### Crystals of space group P-43m and their band gap, density and volume per atom

Listed here are 10 crystals of space group P-43m together with their band gap, density and volume per atom. The calculations used PBEsol+D3 as implemented in SIESTA 5.4.2.

| crystal | band gap (eV) | density (g/cm³) | volume per atom (Å³) |
|---|---|---|---|
| Ga4As3P | 0.9 | 5.042 | 22.0 |
| Ga3InAs4 | 0.2 | 5.404 | 24.0 |
| Zn4TeSe3 | 1.2 | 5.507 | 23.6 |
| Ga3AlAs4 | 0.9 | 4.894 | 22.7 |
| Cd4TeSe3 | 0.6 | 5.837 | 29.0 |
| Al3BP4 | 1.0 | 2.487 | 18.0 |
| In4As3P | 0.0 | 5.397 | 27.5 |
| Al4AsP3 | 1.1 | 2.719 | 21.1 |
| AlIn3As4 | 0.3 | 5.218 | 26.7 |
| Hg4TeSe3 | 0.0 | 8.215 | 29.5 |

Crystals with a higher density mostly have a larger volume per atom as well. Compare Zn4TeSe3 with In4As3P. Zn4TeSe3 has the higher density, 5.507 g/cm³ against 5.397 g/cm³, and still its volume per atom of 23.6 Å³ is smaller than the 27.5 Å³ of In4As3P. For any crystal, density in g/cm³ is 1.6605 times the mean atomic mass in u, divided by the volume per atom in Å³. The volume per atom increases step by step along Zn4TeSe3 23.6 Å³, Cd4TeSe3 29.0 Å³, Hg4TeSe3 29.5 Å³, in which a single element moves down its group. Of all entries, Hg4TeSe3 has the largest volume per atom (29.5 Å³) and Al3BP4 the smallest (18.0 Å³). For the 3 entries that contain selenium, the mean volume per atom comes to 27.4 Å³, while the rest come to 23.1 Å³.